**Maximum gap near the Fermi level, distance to the site's neighbours and change in volume per atom of point defects in crystals that contain magnesium**

The table lists the maximum gap near the Fermi level, distance to the site's neighbours and change in volume per atom of 6 point defects in crystals that contain magnesium. All values were calculated with PBE+D3(BJ) in SIESTA.

```
crystal	crystal structure	defect	max. gap near the Fermi level (eV)	mean distance to neighbours (Å)	change in volume (%)
Mg3ZnO4	Pm-3m	Li-doped, cell of 32 atoms	3.3	2.15	-1.1
MgCl2	CdI2 type	Na-doped, cell of 27 atoms	5.4	2.68	0.5
MgZn3Te4	P-43m	8.33% Ga	1.1	2.80	1.4
MgHgTeSe	R3m	25% In	0.3	2.84	2.0
Mg3Zn5O8	Imm2	Bi-doped, cell of 32 atoms	1.8	2.29	3.5
MgZn5O6	P31m	Cl-doped, cell of 36 atoms	1.4	2.42	4.0
```

The maximum gap near the Fermi level and the distance to the site's neighbours tend to move in opposite directions. A crystal with a larger maximum gap near the Fermi level usually has a smaller distance to the site's neighbours. Compare Na-doped MgCl2 with Bi-doped Mg3Zn5O8. The maximum gap near the Fermi level is larger for Na-doped MgCl2 (5.4 eV) than for Bi-doped Mg3Zn5O8 (1.8 eV). But the distance to the site's neighbours of Na-doped MgCl2 (2.68 Å) is larger than that of Bi-doped Mg3Zn5O8 (2.29 Å).